# Table of Poisson's ratio and formation energy for crystals of space group Pmn2_1

Calculations with MACE-MPA-0, carried out in MACE, yielded the Poisson's ratio and formation energy of the 10 crystals of space group Pmn2_1 shown in the table.

\begin{tabular}{lrr}
\hline
crystal & Poisson's ratio & formation energy (eV/atom) \\
\hline
FeNiSi2 & 0.2488 & -0.4923 \\
Ga2PN & 0.2645 & -0.2289 \\
TiNb2MnP2 & 0.2908 & -0.8971 \\
NbCo2MoSi2 & 0.2952 & -0.6217 \\
CoPtSi2 & 0.3051 & -0.6071 \\
PdIrSi2 & 0.3104 & -0.6331 \\
PdPtSi2 & 0.3268 & -0.6302 \\
ScInN2 & 0.3402 & -0.7998 \\
ZrVN & 0.3474 & -0.9897 \\
CuAg2Sn & 0.3897 & 0.0447 \\
\hline
\end{tabular}

The formation energy ranges from -0.9897 eV/atom for ZrVN to 0.0447 eV/atom for CuAg2Sn. The formation energy and the Poisson's ratio vary largely independently of each other in the table.